# Calculated minimum optical phonon frequency and transverse speed of sound of crystals that contain cobalt

Using MACE at the MACE-MPA-0 level, the minimum optical phonon frequency and transverse speed of sound were obtained for 20 crystals that contain cobalt. They are listed below.

| crystal | structure | min. optical phonon at Γ (cm⁻¹) | transverse speed of sound (km/s) |
|---|---|---|---|
| CoCu2AuSn4 | P2/m | 45.7 | 1.8 |
| Al5CoAg | Cm | 61.0 | 2.6 |
| VCoSi | half-Heusler | 237.7 | 3.6 |
| Zr4CoNi3Si4 | Pm | 100.6 | 3.6 |
| Al5CoNi | Cm | 97.1 | 2.7 |
| Nb2CoSi2 | Immm | 116.5 | 4.3 |
| InCoCu | P3m1 | 33.8 | 1.7 |
| CoCu2Ag | C2/m | 93.5 | 2.2 |
| CoCu5 | P2/m | 91.2 | 2.5 |
| TiCoPtRu | Pmmm | 110.0 | 3.0 |
| Fe3Co2Pd7 | P-4m2 | 81.9 | 2.8 |
| YCoCu | Imma | 72.1 | 2.1 |
| FeCo2Pd | P2_1/m | 90.0 | 2.2 |
| FeCoSi4 | R-3m | 91.9 | 2.9 |
| Fe3CoNi8 | C2/m | 128.1 | 3.4 |
| CoNi2Pt | C2/m | 108.0 | 2.8 |
| CoAgRu2 | P6/mmm | −150.8 | 2.3 |
| Al4CoNi2Pt | P4/mmm | 66.3 | 2.9 |
| Al3Co | R-3m | 94.8 | 3.2 |
| Ta2Co9W | R3m | 85.5 | 3.0 |

The minimum optical phonon frequency ranges from −150.8 cm⁻¹ for CoAgRu2 to 237.7 cm⁻¹ for VCoSi. Where the transverse speed of sound is higher, the minimum optical phonon frequency is mostly higher too. Al4CoNi2Pt and CoCu2Ag go against this: Al4CoNi2Pt has the higher transverse speed of sound (2.9 km/s against 2.2 km/s), yet its minimum optical phonon frequency is lower (66.3 cm⁻¹ against 93.5 cm⁻¹). Ta2Co9W and Al5CoNi are a further exception. Ta2Co9W has the higher transverse speed of sound (3.0 km/s against 2.7 km/s), yet its minimum optical phonon frequency of 85.5 cm⁻¹ is lower than that of Al5CoNi, which is 97.1 cm⁻¹. The mean minimum optical phonon frequency is 1.2 cm⁻¹ over the 3 crystals that contain silver and 97.1 cm⁻¹ over the remainder. A negative frequency in the table stands for an imaginary phonon mode, so the structure is not stable in the form considered.